The densities of states near the Fermi level of crystals that contain platinum

Collected here are the densities of states near the Fermi level of 9 crystals that contain platinum, as obtained from r2SCAN calculations in GPAW. Before these calculations, all structures were relaxed with PBEsol. The mean atomic mass follows from the chemical formula alone and is not a result of the calculations.

\begin{tabular}{lrr}
\hline
crystal & DOS within 0.2 eV of the Fermi level (states/eV per atom) & mean atomic mass (u) \\
\hline
NiPtSiGe (Pmc2\_1) & 0.233 & 88.6 \\
AlCuPt (I4mm) & 0.334 & 95.2 \\
TiPtGe2 (Pmn2\_1) & 0.372 & 97.1 \\
Ba2NiPtSe6 (P-3m1) & 0.300 & 100.2 \\
CuPtGe2 (Pnnm) & 0.316 & 101.0 \\
AuPtGe2 (Pnnm) & 0.340 & 134.3 \\
PdPt2 (P-3m1) & 1.682 & 165.5 \\
AuPt3 (Cmmm) & 1.084 & 195.6 \\
PtBi (CsCl type) & 0.382 & 202.0 \\
\hline
\end{tabular}

With 1.682 states/eV per atom, PdPt2 shows the highest density of states near the Fermi level of the set, whereas NiPtSiGe, at 0.233 states/eV per atom, shows the lowest density of states near the Fermi level. On the whole, a higher mean atomic mass goes with a higher density of states near the Fermi level in this table. Against this trend, Ba2NiPtSe6 has a higher mean atomic mass than AlCuPt (100.2 u and 95.2 u), but a density of states near the Fermi level that is lower, 0.300 states/eV per atom as opposed to 0.334 states/eV per atom. Taken on their own, the 4 crystals that contain germanium give a mean density of states near the Fermi level of 0.315 states/eV per atom, against 0.756 states/eV per atom for the rest.